**Ionisation energy, minimum direct gap and electron affinity across films with (11-20) faces that contain sulfur**

This brief covers 7 films with (11-20) faces that contain sulfur. Their ionisation energy, minimum direct gap and electron affinity, as listed in the table, were calculated with HSE06@PBE in GPAW. The geometries were not optimised in these runs but taken from relaxations performed with PBEsol.

```
crystal           crystal structure   film  ionisation energy (eV)  minimum direct gap (eV)  electron affinity (eV)
ZnHgSeS(11-20)                  R3m  6.1 Å                     6.3                     2.22                   4.060
ZnHgS2(11-20)                   R3m  7.9 Å                     6.6                     2.38                   4.176
Zn2CdHgS4(11-20)               P3m1  9.8 Å                     6.5                     2.56                   3.900
NaBiS2(11-20)                  R-3m  8.0 Å                     5.2                     2.67                   2.687
CdZnS2(11-20)                   R3m  5.9 Å                     6.7                     3.07                   3.585
NaInS2(11-20)                  R-3m  3.8 Å                     6.5                     3.54                   2.958
ZnS(11-20)                   P6_3mc  5.7 Å                     7.0                     3.88                   3.093
```

In terms of minimum direct gap, ZnS(11-20) (3.88 eV) and ZnHgSeS(11-20) (2.22 eV) mark the two ends of the range. The table shows electron affinity and minimum direct gap moving in opposite directions: where the electron affinity is larger, the minimum direct gap is mostly smaller. The tendency does not hold for ZnS(11-20) compared with NaBiS2(11-20). Although the electron affinity of ZnS(11-20) is larger, 3.093 eV as opposed to 2.687 eV, its minimum direct gap of 3.88 eV is larger than the 2.67 eV of NaBiS2(11-20). Of the crystals listed, 3 contain mercury. Their mean minimum direct gap is 2.39 eV, while that of the others is 3.29 eV.